Density of states near the Fermi level and maximum atomic spin moment of point defects in crystals that contain cobalt

This page collects calculated density of states near the Fermi level and maximum atomic spin moment for 18 point defects in crystals that contain cobalt. The calculations were carried out in SIESTA 5.4.2 at the PBEsol level.

\begin{tabular}{lrrrr}
\hline
crystal & crystal structure & defect & DOS within 0.4 eV of the Fermi level (states/eV per atom) & max. spin moment of an atom (μB) \\
\hline
Co2AuSn & Pmmm & 25\% In, +1\% biaxial strain in the (100) plane & 1.179 & 0.34 \\
Al2CoAg & P4/mmm & 25\% Ni, −3\% biaxial strain in the (001) plane & 0.418 & 0.36 \\
Zn11Co2 & I-43m & Co-on-Zn antisite (site 1 of 3), cell of 26 atoms & 0.494 & 0.73 \\
CoNi2Si6 & P-3m1 & Co-on-Si antisite (next to 3 Co, 1 Ni and 6 Si), cell of 36 atoms & 0.302 & 1.14 \\
Co2B & I4/mcm & 6.25\% Pd & 1.030 & 1.19 \\
CoNiCu4 & R-3m & Ni-on-Co antisite, cell of 24 atoms & 0.968 & 1.45 \\
Co & hcp & 6.25\% Ag, −1.2\% biaxial strain in the (0001) plane & 0.978 & 1.59 \\
Co2NiCu & Pmm2 & 25\% Pt & 1.091 & 1.66 \\
Co5Pd & R32 & Ru-doped, cell of 24 atoms & 1.025 & 1.75 \\
Co9Cu5 & P3m1 & 11.1\% Fe & 0.848 & 2.36 \\
Mn2CoNiP2 & P2\_1/m & 12.5\% Fe & 0.596 & 2.43 \\
YCo5 & P6/mmm & 6.67\% Fe & 1.330 & 2.48 \\
Mg4CoO5 & R-3m & 6.67\% N & 0.274 & 2.58 \\
MnBe2Co & Heusler & Mn vacancy, cell of 31 atoms & 0.521 & 2.61 \\
ZnCoO2 & R-3m & Cr-doped, cell of 28 atoms & 0.476 & 2.76 \\
Fe2Co3Ni3 & P4mm & 25\% Ru & 1.061 & 2.78 \\
CoNiCu & P3m1 & 11.1\% Mn & 1.050 & 3.03 \\
MnCo3O4 & Cmmm & N-doped, cell of 24 atoms & 0.900 & 3.85 \\
\hline
\end{tabular}

The highest density of states near the Fermi level in the table is found for YCo5 with 6.67% Fe (1.330 states/eV per atom), the lowest for Mg4CoO5 with 6.67% N (0.274 states/eV per atom). In this table, maximum atomic spin moment and density of states near the Fermi level do not appear to be related in any clear way. Cr-doped ZnCoO2 and Fe2Co3Ni3 with 25% Ru have nearly the same maximum atomic spin moment (2.76 μB and 2.78 μB) but clearly different density of states near the Fermi level values (0.476 states/eV per atom and 1.061 states/eV per atom). A mean density of states near the Fermi level of 0.550 states/eV per atom is found for the 3 crystals that contain oxygen, compared with 0.859 states/eV per atom for the rest.